This table gives calculated ionisation energy, mean nearest-neighbour distance, electron affinity and minimum direct gap of 17 films with (10-10) faces. The calculations were done with PBEsol in the unnamed code.

| crystal | crystal structure | film | ionisation energy (eV) | mean nearest-neighbour distance (Å) | electron affinity (eV) | minimum direct gap (eV) |
|---|---|---|---|---|---|---|
| Al2S3(10-10) | R-3c | 5.2 Å | 6.66 | 2.196 | 3.780 | 2.993 |
| GaN(10-10) | – | 14 Å, Ga at the surface | 5.75 | 1.902 | 4.133 | 1.621 |
| AlAs(10-10) | wurtzite | 10.4 Å | 5.38 | 2.420 | 3.893 | 1.601 |
| Mg3Zn2CdO6(10-10) | P31m | 14.9 Å | 5.89 | 1.960 | 4.320 | 1.573 |
| CdS(10-10) | wurtzite | 10.7 Å | 5.93 | 2.467 | 4.499 | 1.434 |
| ScGaN2(10-10) | R-3m | 3.6 Å | 4.48 | 1.973 | 3.483 | 1.359 |
| SrNiO3(10-10) | P6_3mc | 13.9 Å | 4.14 | 1.998 | 3.111 | 1.313 |
| AlGa3In2N6(10-10) | P31m | 14.8 Å | 5.48 | 1.936 | 4.242 | 1.236 |
| Al3In3SbAs3P2(10-10) | P31m | 18.6 Å | 4.94 | 2.465 | 3.957 | 0.983 |
| InAs(10-10) | wurtzite | 7.5 Å | 4.93 | 2.595 | 4.117 | 0.813 |
| ZnO(10-10) | wurtzite | 14.0 Å | 5.82 | 1.926 | 5.030 | 0.794 |
| MgZnSe2(10-10) | R-3m | 6.6 Å | 4.90 | 2.415 | 4.605 | 0.699 |
| CdTe(10-10) | P3_121 | 9.1 Å | 5.01 | 2.759 | 4.410 | 0.626 |
| Sc2InN3(10-10) | P-3m1 | 5.6 Å | 3.96 | 2.022 | 3.466 | 0.554 |
| ZrSiC2(10-10) | P6_3mc | 14.3 Å | 3.24 | 1.941 | 2.998 | 0.379 |
| GaIn5N6(10-10) | P31m | 15.6 Å | 5.32 | 2.053 | 4.989 | 0.345 |
| Al2Ga2In2Sb3As3(10-10) | – | 7 Å, Sb at the surface | 4.06 | 2.530 | 3.910 | 0.151 |

- In general, the ionisation energy increases with the minimum direct gap, though not in every case.
- SrNiO3(10-10) and GaIn5N6(10-10) go against this. SrNiO3(10-10) has the larger minimum direct gap (1.313 eV against 0.345 eV), yet its ionisation energy, 4.14 eV, is lower than that of GaIn5N6(10-10), 5.32 eV.
- Al2S3(10-10) and ZrSiC2(10-10) mark the two ends of the range in ionisation energy, with 6.66 eV and 3.24 eV.